Table of effective electron mass and band gap for crystals of space group R3m

The table below lists the effective electron mass and band gap of 7 crystals of space group R3m. All values were calculated with PBE in VASP 6.6.1. Measured band gaps are usually larger than those calculated with PBE.

| crystal | electron mass (mₑ) | band gap (eV) |
|---|---|---|
| AlAuAsBr | 0.156 | 0.9 |
| Be2Cd3S5 | 0.203 | 1.6 |
| ZnAlGaO4 | 0.255 | 1.8 |
| Mg4SnTeSe4 | 0.260 | 0.5 |
| Si9Ge | 0.265 | 0.6 |
| SrCaBrCl3 | 0.367 | 4.8 |
| BaYbPI | 0.475 | 1.5 |

There is no clear connection here between the band gap and the effective electron mass. Looking at the effective electron mass column, BaYbPI comes out on top with 0.475 mₑ and AlAuAsBr at the bottom with 0.156 mₑ.